**Table of band gap, density and mean nearest-neighbour distance for crystals that contain sodium**

I calculated the band gap, density and mean nearest-neighbour distance of 10 crystals that contain sodium with PBEsol, using GPAW, and the table lists the results. Unlike the other columns, the mean atomic mass comes from the formula and not from any calculation.

```
crystal            structure  band gap (eV)  density (g/cm³)  mean atomic mass (u)  mean nearest-neighbour distance (Å)
NaSn3             Cu3Au type          0.000             6.18                 94.78                               3.3022
Na4HgP2                 R-3m          0.927             3.24                 50.64                               2.6852
Na2AlAuCl6            P4/mmm          0.000             3.18                 48.26                               2.5277
KNaAl2Ge2               P4mm          0.000             3.08                 43.55                               2.8162
Na4SnS4              P-42_1c          2.053             2.67                 37.66                               2.5756
RbNaBeF4                P6_3          6.261             2.79                 27.64                               1.8411
NaMnF3      cubic perovskite          0.000             3.12                 26.98                               2.2493
Na3LiS4                 P3m1          1.142             2.08                 25.52                               2.4840
Na2PdH4               I4/mmm          2.125             2.91                 22.35                               1.8790
NaLi5P2                 P3m1          0.845             1.54                 14.95                               2.5276
```

The mean nearest-neighbour distance ranges from 1.8411 Å for RbNaBeF4 to 3.3022 Å for NaSn3. I see a general tendency for the mean nearest-neighbour distance to be larger in crystals whose mean atomic mass is higher. Compare RbNaBeF4 and NaLi5P2. Although the mean atomic mass of RbNaBeF4 (27.64 u) is higher than that of NaLi5P2 (14.95 u), the mean nearest-neighbour distance of RbNaBeF4 (1.8411 Å) is smaller than that of NaLi5P2 (2.5276 Å).